**Calculated lattice parameter a and density across crystals with the bcc structure**

The table below lists the lattice parameter a and density of 8 crystals with the bcc structure, all calculated with PBEsol in VASP 6.6.1.

```
crystal,a (Å),density (g/cm³)
Re,3.0849,21.1
Tc,3.0466,11.4
Ni,2.7476,9.4
Yb,3.9853,9.1
Cd,3.4939,8.8
Sb,3.7412,7.8
In,3.7232,7.4
K,5.2201,0.9
```

Crystals with a larger lattice parameter a tend to have a lower density, though there are exceptions. Exceptions exist. For Re, the lattice parameter a is 3.0849 Å and the density 21.1 g/cm³, for Ni they are 2.7476 Å and 9.4 g/cm³, so the lattice parameter a of Re is larger while its density is higher.